### Computed density of states near the Fermi level and work function of selected films that contain scandium

We calculated the density of states near the Fermi level and work function of 6 films that contain scandium with LDA, using CP2K. The table shows the results. The calculations used crystal structures that had been relaxed beforehand with PBE.

| crystal | crystal structure | film | DOS within 0.2 eV of the Fermi level (states/eV per atom) | work function (eV) |
|---|---|---|---|---|
| Sc5PN4(001) | I4/m | 7.1 Å | 0.0 | 4.226 |
| ScCu3(100) | I4/mmm | 5.9 Å | 0.6 | 4.099 |
| Sc2Pb(10-10) | P6_3/mmc | 4.4 Å | 1.6 | 3.979 |
| Sc2Al(11-20) | P6_3/mmc | 9.8 Å | 1.3 | 3.870 |
| ScZn2(001) | I4_1/amd | 11.8 Å | 0.8 | 3.620 |
| ScN(110) | rock salt | 8.0 Å | 0.1 | 3.556 |

The work function ranges from 3.556 eV for ScN(110) to 4.226 eV for Sc5PN4(001). The density of states near the Fermi level does not follow the work function in any clear way for these crystals.